Calculations with LDA in CP2K have given us the Poisson's ratio, effective electron mass and minimum optical phonon frequency of 6 crystals of space group R-3m that contain nitrogen, which are set out in the table below.

| crystal | Poisson's ratio | electron mass (mₑ) | min. optical phonon at Γ (cm⁻¹) |
|---|---|---|---|
| ScInN2 | 0.2664 | 0.7 | 135.82 |
| ZnGeN2 | 0.2956 | 0.4 | 84.15 |
| ZnSiN2 | 0.2876 | 0.4 | 85.16 |
| ScAlN2 | 0.2191 | 0.3 | 223.72 |
| YAlN2 | 0.2828 | 0.3 | 170.43 |
| YInN2 | 0.2888 | 0.2 | 110.05 |

Among these crystals, ZnGeN2 has the highest Poisson's ratio, at 0.2956, while ScAlN2 has the lowest, at 0.2191. On the whole, crystals with a higher Poisson's ratio tend to have a lower minimum optical phonon frequency, although the trend is not without exceptions. The comparison between YAlN2 and ScInN2 runs the other way. Although the Poisson's ratio of YAlN2 is higher, at 0.2828 against 0.2664, its minimum optical phonon frequency is higher, at 170.43 cm⁻¹ against 135.82 cm⁻¹.